### Band gap and electron affinity in a set of films with (010) faces

The table below lists the band gap and electron affinity of 7 films with (010) faces, all calculated with PBEsol in GPAW.

| crystal | crystal structure | film | band gap (eV) | electron affinity (eV) |
|---|---|---|---|---|
| Ge4Sn2Te3Se3(010) | Cm | 12.5 Å | 0.411 | 4.17 |
| Cs2CuAuO2(010) | C2/m | 11.6 Å | 0.917 | 1.48 |
| YScInN3(010) | Imm2 | 9.4 Å | 1.199 | 2.73 |
| MgZnO2(010) | – | 11 Å, Mg at the surface | 1.730 | 3.48 |
| In2SiSnO7(010) | Cm | 8.9 Å | 2.143 | 4.92 |
| Zn2NCl(010) | Pna2_1 | 3.6 Å | 1.942 | 3.81 |
| Al2GaP3(010) | Imm2 | 5.8 Å | 0.485 | 5.00 |

The electron affinity ranges from 1.48 eV for Cs2CuAuO2(010) up to 5.00 eV for Al2GaP3(010). In this table we could not see any clear relation between the band gap and the electron affinity.